For 12 crystals that contain oxygen, the table gives the minimum optical phonon frequency, maximum zone-centre phonon frequency without LO shift and density. The values come from calculations with PET-OMat-S, carried out in UPET 0.3.1. The mean atomic mass is not a result of the calculations. It follows directly from the formula.

```
crystal             min. optical phonon at Γ (cm⁻¹)  max. phonon at Γ, no LO shift (cm⁻¹)  density (g/cm³)  mean atomic mass (u)
RuBiO3 (R3c)                                   80.8                                   527            9.622                 71.61
SrCaO2 (Pnma)                                 −37.4                                   549            4.078                 39.92
Ba2TiTaO6 (P4/mmm)                             98.1                                   557            7.265                 59.95
Y3CoO6 (P-62m)                               −105.8                                   586            4.110                 42.16
ZnCr4CoO8 (F-43m)                             176.9                                   647            5.006                 32.88
CrPbO4 (Cmmm)                                  26.2                                   656            7.337                 53.87
Hf2TiTaO8 (Pmmm)                              −52.9                                   765            8.183                 59.48
TiTa2CrO8 (Imm2)                              103.3                                   774            7.147                 49.15
Ti3VO8 (C222)                                −329.2                                   777            3.820                 26.88
Si3SnO8 (Immm)                               −137.2                                   883            4.994                 27.58
IrWO5 (I4mm)                                  −25.5                                   940            5.966                 65.15
CrBO3 (R-3c)                                  229.6                                  1221            4.063                 22.16
```

As a rule, a higher density goes with a higher mean atomic mass, though the rule need not hold for every pair. CrPbO4 and IrWO5 form an exception. The density of CrPbO4 (7.337 g/cm³) is higher than that of IrWO5 (5.966 g/cm³). Even so, the mean atomic mass of CrPbO4 (53.87 u) is lower than that of IrWO5 (65.15 u).

The lower density of IrWO5 compared with CrPbO4 comes from the room its atoms occupy. Its volume per atom is 18.13 Å³, against 12.19 Å³ for CrPbO4. This outweighs the heavier atoms of IrWO5. The density hardly separates Y3CoO6 (4.110 g/cm³) from CrBO3 (4.063 g/cm³). The mean atomic mass does, with 42.16 u against 22.16 u.

By convention, the table reports imaginary phonon frequencies with a negative sign. Any negative entry therefore marks the structure as unstable in this form.